Germanium vacancies in crystals that contain germanium: maximum shift of a host atom and outward shift of the neighbours

This table lists the maximum shift of a host atom and outward shift of the neighbours of 12 germanium vacancies in crystals that contain germanium, as calculated with Tersoff in LAMMPS.

<table>
<tr><th>crystal</th><th>crystal structure</th><th>defect</th><th>max. shift of a host atom (Å)</th><th>mean outward shift of neighbours (Å)</th></tr>
<tr><td>Ge</td><td>P6_3/mmc</td><td>Ge vacancy (site 2 of 2), cell of 31 atoms</td><td>0.113</td><td>0.09</td></tr>
<tr><td>SiGe</td><td>P-3m1</td><td>Ge vacancy (next to 4 Ge), −1.2% biaxial strain in the (0001) plane, cell of 31 atoms</td><td>0.118</td><td>0.04</td></tr>
<tr><td>SiGe6</td><td>R-3m</td><td>Ge vacancy (site 2 of 6), cell of 55 atoms</td><td>0.121</td><td>0.09</td></tr>
<tr><td>Si3Ge2</td><td>Imm2</td><td>Ge vacancy (site 4 of 4), cell of 29 atoms</td><td>0.150</td><td>0.12</td></tr>
<tr><td>SiGe11</td><td>Cm</td><td>Ge vacancy (site 5 of 11), cell of 23 atoms</td><td>0.169</td><td>0.13</td></tr>
<tr><td>SiGe5</td><td>P6_3mc</td><td>Ge vacancy (site 2 of 5), cell of 35 atoms</td><td>0.172</td><td>0.13</td></tr>
<tr><td>Si13Ge3</td><td>Cm</td><td>Ge vacancy (next to 3 Ge and 1 Si), cell of 31 atoms</td><td>0.190</td><td>0.09</td></tr>
<tr><td>SiGe3</td><td>C2/m</td><td>Ge vacancy (next to 3 Ge and 1 Si), cell of 31 atoms</td><td>0.205</td><td>0.13</td></tr>
<tr><td>Si3Ge</td><td>P3m1</td><td>Ge vacancy (site 1 of 3), cell of 47 atoms</td><td>0.231</td><td>0.15</td></tr>
<tr><td>Si2Ge</td><td>C2/m</td><td>Ge vacancy, cell of 35 atoms</td><td>0.235</td><td>0.19</td></tr>
<tr><td>Si5Ge</td><td>I-4m2</td><td>Ge vacancy, cell of 29 atoms</td><td>0.583</td><td>-0.46</td></tr>
<tr><td>Si6Ge</td><td>R3m</td><td>Ge vacancy (site 1 of 2), cell of 41 atoms</td><td>0.627</td><td>-0.15</td></tr>
</table>

Of all entries, the Ge vacancy in Si2Ge has the largest outward shift of the neighbours, at 0.19 Å, and the Ge vacancy in Si5Ge the smallest, at -0.46 Å. In these data, outward shift of the neighbours and maximum shift of a host atom do not appear to be related in any clear way.